For this table we took 12 single layers and ran LDA calculations in GPAW 26.7.0 to get their minimum direct gap and effective hole mass.

```
crystal   minimum direct gap (eV)  hole mass (mₑ)
TiBr2                        0.42             1.5
Sn2TeSe                      0.48             0.1
ZrBr2                        0.59             1.0
Sc2SnTe4                     0.82             0.4
Bi2TeSe2                     1.26             0.7
HgSnSe2                      1.40             0.7
ZnCd3I8                      2.21             0.5
Ga2SeS                       2.39             3.0
AlSe                         2.59             2.4
ZnCd3Br8                     3.30             0.8
ZnCd3Cl8                     4.01             1.0
BN                           4.62             0.6
```

Ga2SeS stood out with the largest effective hole mass of the set, 3.0 mₑ, and Sn2TeSe with the smallest effective hole mass, 0.1 mₑ. Put side by side, minimum direct gap and effective hole mass showed no clear relation for these crystals. The 3 crystals that contain tellurium had a mean effective hole mass of 0.4 mₑ, compared with 1.3 mₑ for the others.